The net spin moments per atom listed here for 15 crystals of two elements are calculated values. We obtained them with r2SCAN in VASP 6.6.1. The atomic positions and cell shapes were taken from a prior relaxation with PBEsol. Keep in mind that the mean atomic mass is fixed by the formula alone and is not a calculated result.

```
crystal           mean atomic mass (u)  net moment per atom (μB)
CoH (rock salt)                  29.97                     0.683
TiP (P6_3/mmc)                   39.42                     0.205
VMn (WC type)                    52.94                     1.302
Fe3Co (Immm)                     56.62                     2.426
MnCo3 (P4/mmm)                   57.93                     2.209
Fe2As (P4/nmm)                   62.20                     1.626
CrAs (NiAs type)                 63.46                     1.378
Co13Rh3 (Cmm2)                   67.18                     1.612
Gd2O3 (P-3m1)                    72.50                     2.800
CeZn5 (P6/mmm)                   77.84                     0.174
FeRu (R-3m)                      78.46                     1.253
NiPd3 (C2/c)                     94.49                     0.503
GdAs (NiAs type)                116.09                     3.501
DyAs (rock salt)                118.71                     2.486
CoIr (P-3m1)                    125.58                     0.987
```

Of the crystals listed, GdAs has the largest net spin moment per atom (3.501 μB) and CeZn5 the smallest (0.174 μB). Within this set, there is no clear link between mean atomic mass and net spin moment per atom. Averaging the net spin moment per atom over the 4 crystals that contain arsenic gives 2.248 μB. The same average over the other crystals gives 1.287 μB.